The table lists lattice parameter c and band gap for 6 crystals of space group P-31c, calculated with r2SCAN in the unnamed code. The column of mean atomic mass was taken from the formulas, not computed.

```
crystal   mean atomic mass (u)    c (Å)  band gap (eV)
Na3CrCl6                    33  12.0408          2.801
Hf6O                       155  10.1883          0.000
Ti6NO                       40   9.4651          0.000
Na3CrBr6                    60  12.7562          2.428
Na3CrF6                     23   9.9873          3.767
Na3CrI6                     88  13.8648          1.614
```

Where the band gap is larger, the mean atomic mass is usually lower. Counterexample: Na3CrI6, band gap 1.614 eV, mean atomic mass 88 u, against Ti6NO, band gap 0.000 eV, mean atomic mass 40 u. The band gap is larger for Na3CrI6, the mean atomic mass higher.